Calculated mean nearest-neighbour distance and density of crystals of four elements

For 10 crystals of four elements, the table shows the mean nearest-neighbour distance and density. These were obtained from MACE-MPA-0+D3(BJ) calculations in MACE.

| crystal | structure | mean nearest-neighbour distance (Å) | density (g/cm³) |
|---|---|---|---|
| ZnPbSeS | P3m1 | 2.54 | 6.314 |
| Cs2Pb2Br3Cl3 | Fmmm | 3.12 | 4.340 |
| KYSn2O6 | Amm2 | 2.15 | 5.714 |
| YAl2BiO6 | I-42m | 2.00 | 7.049 |
| Li2NbBiO6 | Amm2 | 1.94 | 4.576 |
| AlIn2As2P | Cm | 2.46 | 4.743 |
| CdBiS2Cl | Pnma | 2.62 | 5.944 |
| Sr2ZrSnO6 | P4/m | 2.18 | 5.784 |
| TiSnPb2O6 | P4/mmm | 2.14 | 8.650 |
| BiAsTe2Se | R3m | 2.93 | 7.119 |

No clear link between the mean nearest-neighbour distance and the density can be seen here. The mean nearest-neighbour distance is largest for Cs2Pb2Br3Cl3, with 3.12 Å. It is smallest for Li2NbBiO6, with 1.94 Å. KYSn2O6 and TiSnPb2O6 have nearly the same mean nearest-neighbour distance, 2.15 Å and 2.14 Å. Their density differs clearly, 5.714 g/cm³ against 8.650 g/cm³.